Table of electron affinity and band gap for sheets that contain tin

Below are the electron affinity and band gap of 7 sheets that contain tin. All values were calculated with PBEsol+D3 using GPAW 26.7.0. All geometries come from an earlier relaxation with PBE+D3(BJ).

```
crystal,form,electron affinity (eV),band gap (eV)
BaSnF4,2 layers,2.26,3.352
SnO,single layer,2.28,2.993
Mg2SnBr6,2 layers,3.54,2.714
SnPbI4,single layer,3.86,2.110
SnS2,3 layers,5.17,1.375
SnSeS,5 layers,5.26,0.710
GeSn2Se6,single layer,5.23,0.474
```

None of the other crystals reaches the band gap of BaSnF4, which is 3.352 eV, and none goes below that of GeSn2Se6, which is 0.474 eV. On the whole, the band gap goes down as the electron affinity goes up, although some crystals may not fit the trend. The trend does not hold for SnSeS compared with GeSn2Se6. With 5.26 eV against 5.23 eV, SnSeS has the larger electron affinity, but its band gap of 0.710 eV is larger than that of GeSn2Se6, which is 0.474 eV.